**Results for crystals of three elements: formation energy, transverse speed of sound and elastic constant C13**

This table holds calculated values of formation energy, transverse speed of sound and elastic constant C13 for 14 crystals of three elements. The calculations used PBEsol and were run in VASP 6.6.1.

| crystal | formation energy (eV/atom) | transverse speed of sound (km/s) | C13 (GPa) |
|---|---|---|---|
| SnPb2Se3 (P-3m1) | -0.5072 | 2.00 | 42.0 |
| B3PN2 (I-4m2) | -0.6198 | 8.72 | 144.3 |
| WSiAs (P4/nmm) | -0.1437 | 2.85 | 137.8 |
| Ni2PtSi4 (R-3m) | -0.5656 | 3.05 | 93.1 |
| LaAl3Ag2 (P6/mmm) | -0.4121 | 2.96 | 58.4 |
| Zn3CdS4 (P3m1) | -0.7417 | 2.51 | 46.9 |
| TiNbSi (P-62m) | -0.7283 | 3.95 | 131.7 |
| Sc2InN3 (P-3m1) | -1.3166 | 4.61 | 102.3 |
| Mg2TeSe (I-42d) | -1.0098 | 1.92 | 36.9 |
| TiVC2 (P-4m2) | -0.0185 | 3.80 | 161.7 |
| Ti3AlRu2 (P4/mmm) | -0.5987 | 3.37 | 149.9 |
| SrGa3Pt (I4mm) | -0.6811 | 1.99 | 67.0 |
| MgHg4S5 (I-4m2) | -0.4184 | 1.56 | 53.2 |
| Na6SeS2 (I4/mmm) | -1.0551 | 2.84 | 16.0 |

As the transverse speed of sound grows, the elastic constant C13 tends to grow with it, though not in every case. An exception appears between Na6SeS2 (transverse speed of sound 2.84 km/s, elastic constant C13 16.0 GPa) and MgHg4S5 (transverse speed of sound 1.56 km/s, elastic constant C13 53.2 GPa). The transverse speed of sound is higher for Na6SeS2, but its elastic constant C13 is lower. The transverse speed of sound barely separates WSiAs (2.85 km/s) from Na6SeS2 (2.84 km/s), while the elastic constant C13 does: 137.8 GPa against 16.0 GPa.